We report here the mean nearest-neighbour distance, density and formation energy of 8 crystals of space group P4mm that contain phosphorus, as calculated at the r2SCAN level in the unnamed code. The column for mean atomic mass requires no calculation, since it is fixed by the formula of each crystal. The calculations say nothing about the synthesisability of these crystals, some of which have been proposed only on paper.

| crystal | mean atomic mass (u) | mean nearest-neighbour distance (Å) | density (g/cm³) | formation energy (eV/atom) |
|---|---|---|---|---|
| NbCrW2P2 | 95.8 | 2.52 | 10.95 | -0.23 |
| Hf2Sn2PI | 125.4 | 2.88 | 9.24 | -0.35 |
| Hf2Si2PI | 95.2 | 2.68 | 7.86 | -0.68 |
| SrHg2AsP | 118.9 | 2.76 | 7.01 | -0.33 |
| SrCd2AsP | 83.7 | 2.73 | 4.96 | -0.61 |
| TaNbP2O10 | 35.4 | 1.60 | 4.90 | -2.74 |
| SrZn2AsP | 64.9 | 2.57 | 4.48 | -0.70 |
| SrMg2AsP | 48.4 | 2.64 | 2.97 | -1.02 |

Values of the mean nearest-neighbour distance range from 1.60 Å for TaNbP2O10 to 2.88 Å for Hf2Sn2PI. Crystals with a higher mean atomic mass generally have a larger mean nearest-neighbour distance as well. NbCrW2P2 and SrCd2AsP depart from this pattern: with 95.8 u against 83.7 u, NbCrW2P2 has the higher mean atomic mass, yet its mean nearest-neighbour distance of 2.52 Å is smaller than the 2.73 Å found for SrCd2AsP. The mean nearest-neighbour distance grows with each step down the group in the series SrZn2AsP 2.57 Å, SrCd2AsP 2.73 Å, SrHg2AsP 2.76 Å, in which all other elements are kept the same.